### Crystals that contain rubidium: band gaps

Listed below are 7 crystals that contain rubidium. Their band gaps were calculated in Quantum ESPRESSO 7.5 with RPBE. The structures used had been relaxed with PBE. Mean atomic mass: from the formula, not from the calculations.

```
crystal          structure  band gap (eV)  mean atomic mass (u)
RbVCuN2              P-4m2          0.000                    46
RbTaCuN2             P-4m2          0.000                    72
RbAu             CsCl type          0.541                   141
RbAgO               I4/mmm          1.535                    70
Rb2PtF6              P-3m1          2.600                    53
RbInBP2HO9             P-1          4.206                    28
RbKIn2B2P4H2O18         P1          4.224                    26
```

Crystals with a larger band gap mostly have a lower mean atomic mass. RbAgO and RbVCuN2 go against this. RbAgO has the larger band gap (1.535 eV against 0.000 eV) but a higher mean atomic mass (70 u against 46 u). Averaged over the 3 crystals that contain oxygen, band gap is 3.322 eV. The remaining crystals average 0.785 eV. Calculated with RPBE, band gaps usually come out smaller than in measurements.